This page collects calculated band gap, ionisation energy and electron affinity for 10 films with (11-20) faces. The calculations used PBE as implemented in CP2K 2026.2. Before these calculations, all structures had been relaxed with PBEsol.

```
crystal,crystal structure,film,band gap (eV),ionisation energy (eV),electron affinity (eV)
YAlN2(11-20),P3m1,8.6 Å,1.903,3.8,1.90
CaCuP(11-20),P6_3/mmc,4.0 Å,0.917,3.8,2.90
SiGe2Sn(11-20),R3m,"6.2 Å, H-capped",1.376,4.8,3.39
Pb4SeS3(11-20),R-3m,8.4 Å,1.193,4.6,3.39
MgGeN2(11-20),R-3m,8.9 Å,0.550,4.4,3.81
AlBP2(11-20),R3m,5.3 Å,0.639,4.6,3.96
InBAs2(11-20),P3m1,3.8 Å,0.920,5.0,4.13
Cd2AsBr(11-20),P3m1,8.3 Å,0.410,4.9,4.49
AlIn2SbAs2(11-20),P3m1,6.5 Å,0.409,5.0,4.57
YNbSN2(11-20),P-6m2,7.3 Å,0.734,5.5,4.81
```

- The mean ionisation energy is 5.0 eV for the 3 crystals that contain arsenic and 4.5 eV for all others.
- The ionisation energy and the electron affinity tend to rise together: where the ionisation energy is higher, the electron affinity is usually larger.
- SiGe2Sn(11-20) goes against this tendency. Its ionisation energy is higher than that of MgGeN2(11-20) (4.8 eV against 4.4 eV), yet its electron affinity is smaller (3.39 eV against 3.81 eV).